The mean nearest-neighbour distance and transverse speed of sound reported here for 11 crystals that contain tin are calculated values. They were obtained with UPET, using PET-OMat-S.

| crystal | mean nearest-neighbour distance (Å) | transverse speed of sound (km/s) |
|---|---|---|
| Sn5Te4S (I4/mmm) | 3.061 | 1.9 |
| SnSe (rock salt) | 3.028 | 2.0 |
| In2Pd9Sn (P-3m1) | 2.847 | 1.9 |
| Ge5Sn2Pb3 (I-4m2) | 2.739 | 1.9 |
| Ta2CoCuSn2 (P3m1) | 2.621 | 2.1 |
| SiSn (P-6m2) | 2.505 | 2.8 |
| Si2Ge2Sn (R3m) | 2.467 | 3.1 |
| CoNi2Sn2S2 (C2/m) | 2.327 | 2.3 |
| Si5GeSnC (Amm2) | 2.214 | 2.7 |
| MoSn3O8 (Immm) | 2.069 | 3.3 |
| Si8SnC3 (Cm) | 2.053 | 3.6 |

In general, a larger mean nearest-neighbour distance is accompanied by a lower transverse speed of sound. An exception to this trend is SnSe: its mean nearest-neighbour distance is larger than that of Ge5Sn2Pb3 (3.028 Å vs 2.739 Å), yet its transverse speed of sound is higher (2.0 km/s vs 1.9 km/s). Among the crystals in the table, 4 contain silicon. Their mean transverse speed of sound is 3.0 km/s, while that of the others is 2.2 km/s.